**Calculated formation energies of crystals of three elements**

For 13 crystals of three elements, the table shows formation energies. These are results of PBE calculations run in GPAW 26.7.0. Mean atomic mass is not a calculated result. It follows from the formula.

```
crystal    structure  formation energy (eV/atom)  mean atomic mass (u)
Y4PN3          Pm-3m                      −1.423                  53.6
Na3AsSe4     P-42_1c                      −0.701                  57.5
ZnCd3S4           Cm                      −0.686                  66.4
NiIrSi2       Pmc2_1                      −0.585                  76.8
Al3P2N          P3m1                      −0.577                  26.2
ZnPb2S3       I4/mmm                      −0.482                  96.0
BaHfGe        P4/nmm                      −0.403                 129.5
Ag2IBr        P4/nmm                      −0.328                 105.6
Co3Bi2Te2       C2/m                      −0.021                 121.4
CdNiSb4       P2_1/c                      −0.010                 109.7
Fe5Pt2Os        Cmmm                       0.009                 107.5
Zn2PbSb           Pm                       0.113                 114.9
Hg3BiAs         Cmme                       0.139                 177.1
```

On the whole, the formation energy is higher where the mean atomic mass is higher. One exception: BaHfGe has a higher mean atomic mass than Fe5Pt2Os, 129.5 u against 107.5 u, but a lower formation energy, −0.403 eV/atom against 0.009 eV/atom. Hg3BiAs has the highest formation energy in the table, at 0.139 eV/atom, and Y4PN3 the lowest, at −1.423 eV/atom.